The following table gives calculated values for the Young's modulus and Poisson's ratio of 17 crystals that contain molybdenum. The calculations were carried out in Quantum ESPRESSO with PBEsol.

```
crystal  structure  Young's modulus (GPa)  Poisson's ratio
TiMo     CsCl type                     40            0.464
BeMoO4         I-4                     73            0.350
CaMoO4      I4_1/a                     95            0.303
Li2MoO4     spinel                     97            0.274
AgPtMo6       Pm-3                    229            0.358
TaMo          Cmmm                    231            0.343
Al5Mo       P6_322                    238            0.187
NbMoN         P3m1                    260            0.330
Mo6SiGe       Pm-3                    345            0.282
Mo3Si        Pm-3n                    359            0.278
WMo         P4/nmm                    367            0.299
Mo3P2C         R32                    368            0.272
MoSi2       P6_222                    387            0.210
CaMoN2    P6_3/mmc                    397            0.221
WMoN2         Pmm2                    432            0.314
TaMo2B6       R-3m                    453            0.259
Ti2MoB6       R-3m                    582            0.163
```

Among these crystals, the Poisson's ratio is highest for TiMo and lowest for Ti2MoB6, with values of 0.464 and 0.163 respectively. The table suggests an inverse connection between Poisson's ratio and Young's modulus. Crystals with a higher Poisson's ratio usually show a lower Young's modulus. Not every crystal fits this picture. For WMoN2 the Poisson's ratio is 0.314, which is higher than the 0.187 of Al5Mo, but for Al5Mo the Young's modulus is 238 GPa, and that of WMoN2, 432 GPa, is higher. NbMoN and Li2MoO4 likewise do not follow the pattern. Of the two, NbMoN has the higher Poisson's ratio (0.330, compared with 0.274 for Li2MoO4). Its Young's modulus, however, is higher, with 260 GPa for NbMoN and 97 GPa for Li2MoO4.